# Calculated maximum gap near the Fermi level and maximum atomic spin moment of point defects in crystals that contain oxygen

Each of the 12 point defects in crystals that contain oxygen in the table has its maximum gap near the Fermi level and maximum atomic spin moment from a calculation with rSCAN, run in VASP. The crystal structures had been relaxed with PBE before these calculations.

| crystal | crystal structure | defect | max. gap near the Fermi level (eV) | max. spin moment of an atom (μB) |
|---|---|---|---|---|
| PbCO4 | I4_1md | Pb vacancy, cell of 23 atoms | 0.507 | 0.47 |
| HfSi3O8 | P2/m | 12.5% N | 0.578 | 0.55 |
| GaInO3 | Cm | Hg-doped, cell of 30 atoms | 1.091 | 0.14 |
| Cs2BiSbO4 | C2 | 25% N | 1.470 | 0.33 |
| BaTiO3 | P4mm | O vacancy (next to 2 Ti), cell of 29 atoms | 2.046 | 0.34 |
| Na5ReO6 | C2/m | Na vacancy (site 3 of 3), cell of 35 atoms | 2.268 | 0.19 |
| Lu2TaNbSi4O16 | P-4m2 | Si vacancy (site 1 of 3), cell of 23 atoms | 2.595 | 0.89 |
| NaLiO | P6_3/mmc | Na vacancy, cell of 23 atoms | 3.542 | 0.18 |
| Si3GeO8 | Cmmm | Si vacancy (site 1 of 2), cell of 23 atoms | 3.912 | 0.48 |
| Mg5ZnO6 | P2/m | Mg vacancy (site 2 of 3), cell of 23 atoms | 4.162 | 0.24 |
| SiGeO4 | I-4 | Al-doped, cell of 30 atoms | 4.670 | 0.20 |
| SiO2 | C222_1 | 25% Ga | 5.149 | 0.30 |

The largest maximum atomic spin moment belongs to the Si vacancy in Lu2TaNbSi4O16 (0.89 μB), the smallest maximum atomic spin moment to Hg-doped GaInO3 (0.14 μB). The maximum gap near the Fermi level does not follow the maximum atomic spin moment in any clear way within this set. Averaged over the 5 crystals that contain silicon, the maximum atomic spin moment is 0.48 μB. For the remaining crystals it is 0.27 μB.